Ionisation energy, electron affinity and minimum direct gap of films that contain mercury

What follows are the calculated ionisation energy, electron affinity and minimum direct gap of 15 films that contain mercury. The method was PBEsol, and the program was GPAW.

```
crystal            crystal structure                    film  ionisation energy (eV)  electron affinity (eV)  minimum direct gap (eV)
HgGeSe2(100)                  Pmn2_1                   3.9 Å                   5.532                   5.284                      0.6
ZrHgS3(11-20)                   R-3c                  13.2 Å                   6.178                   5.256                      0.9
Hg2P3Cl(001)                    C2/c                  11.2 Å                   5.151                   4.822                      0.4
CdHg2Se3(11-20)                 P3m1                   8.7 Å                   5.430                   4.645                      0.8
HgTe(10-10)                 wurtzite                  16.0 Å                   4.849                   4.621                      0.2
Hg3Te2Se(11-20)                 P3m1                   9.0 Å                   5.027                   4.417                      0.6
ZnHgSeS(11-20)                  P3m1                   8.0 Å                   5.675                   4.357                      1.3
Hg6Te5Se(010)                     Cm                   6.8 Å                   4.979                   4.225                      0.8
ZnHgSe2(11-20)                  P3m1                   6.2 Å                   5.730                   4.200                      1.5
Hg2SeS(11-20)                   P3m1                   4.3 Å                   5.546                   4.074                      1.5
Zn2Hg2TeS3(11-20)                  –  8 Å, Te at the surface                   5.445                   3.972                      1.5
LiHgTe(100)                     Pnma                   7.8 Å                   4.789                   3.958                      0.9
HgCdSe2(11-20)                  P3m1                   4.3 Å                   5.673                   3.912                      1.8
Hg2AsI(11-20)                    R3m                   9.0 Å                   5.239                   3.883                      1.4
HgP2(11-20)                 P6_3/mmc                   4.9 Å                   4.734                   3.797                      1.1
```

At the top of the electron affinity scale sits HgGeSe2(100), with 5.284 eV. At the bottom sits HgP2(11-20), with 3.797 eV. In most cases, the crystals with the larger minimum direct gap show the smaller electron affinity. ZrHgS3(11-20) and Hg3Te2Se(11-20) break the pattern. The minimum direct gap of ZrHgS3(11-20), 0.9 eV, is larger than the 0.6 eV of Hg3Te2Se(11-20). Even so, its electron affinity is larger: 5.256 eV against 4.417 eV. The tendency also breaks down for ZnHgSe2(11-20) and HgP2(11-20). With 1.5 eV, ZnHgSe2(11-20) has a larger minimum direct gap than HgP2(11-20), which has 1.1 eV. Even so, the electron affinity of ZnHgSe2(11-20) is larger, at 4.200 eV versus 3.797 eV.